Results for films with (11-20) faces: density of states near the Fermi level and work function

The table lists density of states near the Fermi level and work function for 11 films with (11-20) faces. I calculated every value with RPBE, running SIESTA. For the geometries, I used structures relaxed with PBE.

```
crystal         crystal structure   film  DOS within 0.2 eV of the Fermi level (states/eV per atom)  work function (eV)
Pt(11-20)                     hcp  6.9 Å                                                       1.67                4.65
CoAg(11-20)               WC type  5.4 Å                                                       1.22                3.84
Co2Pd(11-20)            CdI2 type  6.6 Å                                                       1.05                4.03
Ni2SeS(11-20)               P-6m2  3.6 Å                                                       1.03                4.63
TiMoC(11-20)                 P3m1  7.5 Å                                                       0.77                2.87
TiNb3N4(11-20)              P-6m2  4.4 Å                                                       0.75                3.25
NiPtSi(11-20)                P3m1  5.8 Å                                                       0.65                4.63
TiNiSi4(11-20)               R-3m  5.5 Å                                                       0.58                4.37
InPb(11-20)                  R-3m  7.0 Å                                                       0.55                3.44
CoPdO2(11-20)                R-3m  8.6 Å                                                       0.54                4.28
MoP(11-20)                WC type  4.9 Å                                                       0.40                4.48
```

For these crystals, the density of states near the Fermi level does not follow the work function in any obvious way.